Results for films that contain tin: minimum direct gap and electron affinity

The table lists the minimum direct gap and electron affinity of 8 films that contain tin, calculated with PBE in GPAW.

```
crystal            crystal structure                    film  minimum direct gap (eV)  electron affinity (eV)
Rb2SnF6(11-20)                 P-3m1                   9.3 Å                      4.9                     3.2
Ge3Sn(100)                    Pmn2_1         4.2 Å, H-capped                      2.7                     2.9
Mg2ZnSnO4(001)                     –  9 Å, Sn at the surface                      2.4                     2.7
MgSnTeC(11-20)                   R3m                   3.9 Å                      1.3                     3.7
Ge2SnTeSe2(11-20)               P3m1                   8.3 Å                      0.9                     4.1
SnSe2(001)                     Fd-3m                   5.5 Å                      0.8                     4.9
SnGeSiC(11-20)                  P3m1                   3.8 Å                      0.8                     4.0
Si5SnC6(10-10)                  P31m                   4.8 Å                      0.6                     5.1
```

The minimum direct gap spans from 0.6 eV for Si5SnC6(10-10) to 4.9 eV for Rb2SnF6(11-20). In most cases, the minimum direct gap is smaller where the electron affinity is larger. Rb2SnF6(11-20) departs from this trend: its electron affinity of 3.2 eV exceeds the 2.7 eV of Mg2ZnSnO4(001), yet its minimum direct gap of 4.9 eV is larger than the 2.4 eV of Mg2ZnSnO4(001). A mean minimum direct gap of 0.9 eV is found for the 3 crystals that contain carbon, against 2.3 eV for all others.